This page gives calculated effective electron mass and band gap for 6 crystals that contain aluminium. The calculations were done in GPAW 26.7.0 at the rSCAN level. Before these calculations, all structures were relaxed with PBE.

```
crystal    structure  electron mass (mₑ)  band gap (eV)
AlGaInN3        P3m1                 0.2            1.1
AlGaInP3        Imm2                 0.2            1.8
Al2CuAgS4        I-4                 0.2            2.0
AlCuSiSe4        I-4                 0.2            2.1
AlCuS2         I-42d                 0.2            2.1
Al2GaBN4          Pm                 0.3            4.1
```

There is a rough trend that the effective electron mass is larger where the band gap is larger. The largest band gap in the table belongs to Al2GaBN4 (4.1 eV), the smallest band gap to AlGaInN3 (1.1 eV).